All values below come from HSE06 calculations in VASP 6.6.1 and give the gap between filled and empty levels and maximum atomic spin moment of 7 point defects in crystals that contain oxygen. These calculations use structures relaxed earlier with r2SCAN.

| crystal | crystal structure | defect | gap between filled and empty levels (eV) | max. spin moment of an atom (μB) |
|---|---|---|---|---|
| AlGa2InO6 | R3 | Cd-doped, cell of 40 atoms | 0.000 | 0.144 |
| Ta2O5 | Cmmm | 10% H | 0.043 | 0.323 |
| Mg4SiSnO8 | F-43m | 12.5% P | 0.000 | 0.383 |
| GeO2 | rutile | Li-doped, cell of 24 atoms | 0.000 | 0.466 |
| MgO | rock salt | Pt-doped, cell of 54 atoms | 3.033 | 1.347 |
| TaVO5 | Pnma | O vacancy (site 1 of 4), cell of 27 atoms | 0.861 | 1.649 |
| WO3 | P6/mmm | 11.1% Mn | 0.177 | 2.757 |

As a rule, where the gap between filled and empty levels is larger, the maximum atomic spin moment is larger too. Exceptions exist, among them Ta2O5 with 10% H and Li-doped GeO2. The gap between filled and empty levels of Ta2O5 with 10% H is larger (0.043 eV versus 0.000 eV), while its maximum atomic spin moment is smaller (0.323 μB versus 0.466 μB).